The volume per atom, density and band gap of crystals of space group C2/m, calculated

Listed below are 7 crystals of space group C2/m with their volume per atom, density and band gap. All values were calculated with HSE06, using the unnamed plane-wave code.

| crystal | volume per atom (Å³) | density (g/cm³) | band gap (eV) |
|---|---|---|---|
| HfZn3AlGa2 | 18.222 | 7.044 | 0.000 |
| TiTa4Mo | 17.457 | 13.755 | 0.000 |
| BaW2Se6 | 28.593 | 6.316 | 1.038 |
| In2O3 | 13.155 | 7.009 | 2.543 |
| AlGa2Cu3O6 | 10.640 | 5.893 | 2.804 |
| NbAlO4 | 11.671 | 4.361 | 5.223 |
| Sc2O3 | 12.000 | 3.817 | 5.591 |

The density hardly differs between HfZn3AlGa2 and In2O3, 7.044 g/cm³ and 7.009 g/cm³. Their band gap does: 0.000 eV and 2.543 eV. As a rule, though with exceptions, a crystal with a higher density here has a smaller band gap. In2O3 goes against this. Its density is higher than that of BaW2Se6 (7.009 g/cm³ against 6.316 g/cm³), yet its band gap is larger (2.543 eV against 1.038 eV).